**Point defects in crystals that contain sulfur: computed density of states near the Fermi level and change in volume per atom**

For 7 point defects in crystals that contain sulfur, the density of states near the Fermi level and change in volume per atom given here come from r2SCAN calculations run in the unnamed plane-wave code.

| crystal | crystal structure | defect | DOS within 0.4 eV of the Fermi level (states/eV per atom) | change in volume (%) |
|---|---|---|---|---|
| TiS | NiAs type | Mo-doped, cell of 36 atoms | 0.62 | -0.217 |
| CuAsS | Pnma | Cl-doped, cell of 24 atoms | 0.20 | 1.798 |
| Cd3SeS2 | P-3m1 | 25% Bi | 0.11 | 6.791 |
| ScS | rock salt | 6.25% Se | 0.54 | 1.066 |
| Re3SnTe4S4 | R3m | P-doped, cell of 48 atoms | 0.40 | 0.072 |
| V5S4 | I4/m | C-doped, cell of 27 atoms | 0.60 | -1.677 |
| Co5NiS8 | F-43m | Au-doped, cell of 56 atoms | 0.57 | 1.477 |

The densities of states near the Fermi level span 0.11 states/eV per atom (Cd3SeS2 with 25% Bi) to 0.62 states/eV per atom (Mo-doped TiS). The density of states near the Fermi level tends to run against the change in volume per atom: a larger change in volume per atom usually comes with a lower density of states near the Fermi level. Au-doped Co5NiS8 and P-doped Re3SnTe4S4 go against this tendency: Au-doped Co5NiS8 has the larger change in volume per atom (1.477 % against 0.072 %), yet its density of states near the Fermi level is higher (0.57 states/eV per atom against 0.40 states/eV per atom).